In what follows, 6 crystals that contain strontium are compared by their maximum zone-centre phonon frequency without LO shift, minimum optical phonon frequency and minimum direct gap, all calculated with AM05 in VASP.

| crystal | max. phonon at Γ, no LO shift (cm⁻¹) | min. optical phonon at Γ (cm⁻¹) | minimum direct gap (eV) |
|---|---|---|---|
| SrF2 (fluorite) | 276 | 204.12 | 7.1 |
| Sr2SiO4 (I4/mmm) | 606 | 144.03 | 4.6 |
| SrSiO3 (cubic perovskite) | 620 | 242.85 | 3.6 |
| SrMgO2 (P4/mmm) | 476 | -235.32 | 1.9 |
| SrMgS2 (P4/mmm) | 300 | -93.56 | 1.6 |
| Sr2TiPbO6 (P4/mmm) | 785 | -260.07 | 0.9 |

Broadly, the minimum direct gap and the minimum optical phonon frequency move in the same direction: the larger the one, the higher the other, with some exceptions. One exception is SrF2: its minimum direct gap is larger than that of SrSiO3 (7.1 eV against 3.6 eV), yet its minimum optical phonon frequency, 204.12 cm⁻¹, is lower than that of SrSiO3, 242.85 cm⁻¹. At the top of the range in minimum direct gap stands SrF2 with 7.1 eV, while Sr2TiPbO6, with 0.9 eV, sits at the bottom. Imaginary phonon frequencies appear in the table with a negative sign. Their presence implies that the structure is not stable in this form.